Results for crystals that contain hafnium: Fermi velocity and density of states near the Fermi level

The table covers 17 crystals that contain hafnium. Their Fermi velocity and density of states near the Fermi level were obtained from calculations with r2SCAN in VASP 6.6.1. Structure relaxation was done separately, with PBEsol, before these calculations. The mean atomic mass is not a result of the calculations. It follows from the formula.

| crystal | mean Fermi velocity (×10⁵ m/s) | DOS within 0.2 eV of the Fermi level (states/eV per atom) | mean atomic mass (u) |
|---|---|---|---|
| ZrHfAlCu (F-43m) | 2.4 | 1.584 | 90 |
| HfNb (P2_1/m) | 3.1 | 1.242 | 136 |
| DyZrHf2 (Pmm2) | 2.0 | 1.076 | 153 |
| Hf3Ta (Pmm2) | 3.3 | 0.996 | 179 |
| ZrHf2Al (Pmm2) | 2.8 | 0.798 | 119 |
| HfTaCN (P3m1) | 3.3 | 0.618 | 96 |
| HfNi (Cmcm) | 3.6 | 0.573 | 119 |
| HfMoC (P3m1) | 2.2 | 0.493 | 95 |
| HfVCN (R3m) | 4.2 | 0.424 | 64 |
| ZrHfSiN (R3m) | 6.1 | 0.412 | 78 |
| HfNbCN (P-6m2) | 6.2 | 0.376 | 74 |
| HfGeSnC (R3m) | 7.6 | 0.351 | 95 |
| HfWSiC (R3m) | 4.1 | 0.346 | 101 |
| HfTaN2 (P-6m2) | 5.0 | 0.321 | 97 |
| Hf2CN (R-3m) | 9.6 | 0.207 | 96 |
| ZrHfGe2 (P4/mmm) | 4.8 | 0.203 | 104 |
| HfTeO (P3m1) | 3.5 | 0.193 | 107 |

Crystals with a higher Fermi velocity tend to have a lower density of states near the Fermi level. Compare ZrHfSiN and HfTeO: Fermi velocity 6.1 ×10⁵ m/s and 3.5 ×10⁵ m/s, density of states near the Fermi level 0.412 states/eV per atom and 0.193 states/eV per atom. Despite the higher Fermi velocity, ZrHfSiN has the higher density of states near the Fermi level. Hf3Ta versus HfMoC is a further counterexample: the Fermi velocity is higher for Hf3Ta (3.3 ×10⁵ m/s against 2.2 ×10⁵ m/s), whereas the density of states near the Fermi level is higher for Hf3Ta (0.996 states/eV per atom against 0.493 states/eV per atom). Hf2CN marks the upper end of the Fermi velocity range with 9.6 ×10⁵ m/s, and DyZrHf2 the lower end with 2.0 ×10⁵ m/s.